# Calculated values of density and elastic constant C13 for crystals that contain nitrogen

For 14 crystals that contain nitrogen, the density and elastic constant C13 were calculated with PBE, using the unnamed code. The results are collected in the following table.

<table>
<tr><th>crystal</th><th>structure</th><th>density (g/cm³)</th><th>C13 (GPa)</th></tr>
<tr><td>Ta2N</td><td>P-31m</td><td>15.4</td><td>197.51</td></tr>
<tr><td>HfTaN</td><td>P4/nmm</td><td>14.1</td><td>145.37</td></tr>
<tr><td>W2MoN3</td><td>I4/mmm</td><td>13.4</td><td>136.82</td></tr>
<tr><td>Hf3CN2</td><td>I4/mmm</td><td>13.2</td><td>108.85</td></tr>
<tr><td>Hf3TiC2N2</td><td>P4mm</td><td>11.3</td><td>103.78</td></tr>
<tr><td>MoN</td><td>NiAs type</td><td>9.1</td><td>224.87</td></tr>
<tr><td>NbN</td><td>I4_1md</td><td>8.1</td><td>139.46</td></tr>
<tr><td>GeSnN2</td><td>R-3m</td><td>6.9</td><td>85.30</td></tr>
<tr><td>Ge2SnN4</td><td>R3m</td><td>6.6</td><td>78.33</td></tr>
<tr><td>Cr2CN</td><td>P4/mmm</td><td>6.2</td><td>124.74</td></tr>
<tr><td>Y2ScInN4</td><td>I4/mmm</td><td>6.0</td><td>98.49</td></tr>
<tr><td>Ba6GaN5</td><td>P6_3/mcm</td><td>5.3</td><td>25.30</td></tr>
<tr><td>Sc4GaN5</td><td>I4/mmm</td><td>4.7</td><td>121.02</td></tr>
<tr><td>Sr3AlN3</td><td>P6_3/m</td><td>4.0</td><td>44.35</td></tr>
</table>

Where the density was higher, the elastic constant C13 was mostly higher too. This did not hold for GeSnN2 and Sc4GaN5. The density of GeSnN2 was higher (6.9 g/cm³ against 4.7 g/cm³), while its elastic constant C13 was lower (85.30 GPa against 121.02 GPa). Of all the crystals listed, MoN had the highest elastic constant C13 and Ba6GaN5 the lowest.